Crystals of space group P3m1 that contain nitrogen compared by minimum direct gaps

Values for minimum direct gaps of 12 crystals of space group P3m1 that contain nitrogen come from r2SCANh calculations run in VASP 6.6.1. Relaxation was done separately, with PBEsol. The mean atomic mass column is taken from the formula, not calculated.

```
crystal	mean atomic mass (u)	minimum direct gap (eV)
AlB3N4	14	6.4
ScAl2N3	23	4.2
Al2GaN3	28	4.3
YAl2N3	31	3.8
YScAlN3	34	2.6
Al2InN3	35	2.3
Ga3AlN4	37	3.5
ScAlInN3	38	3.5
YScGaN3	41	2.9
YScInN3	48	3.2
GaInN2	53	1.3
AlIn3N4	53	1.2
```

AlB3N4 tops the table in minimum direct gap with 6.4 eV, while AlIn3N4 sits at the bottom with 1.2 eV. The minimum direct gap and the mean atomic mass tend to move in opposite directions: larger minimum direct gap, lower mean atomic mass. An exception: ScAlInN3 has a larger minimum direct gap than YScAlN3 (3.5 eV, 2.6 eV), and still its mean atomic mass is higher (38 u, 34 u). A further case is YScInN3, whose minimum direct gap of 3.2 eV is larger than the 2.3 eV of Al2InN3, even though its mean atomic mass of 48 u is higher than the 35 u of Al2InN3. Split the table: the 5 crystals that contain indium average 2.3 eV in minimum direct gap, the others 4.0 eV.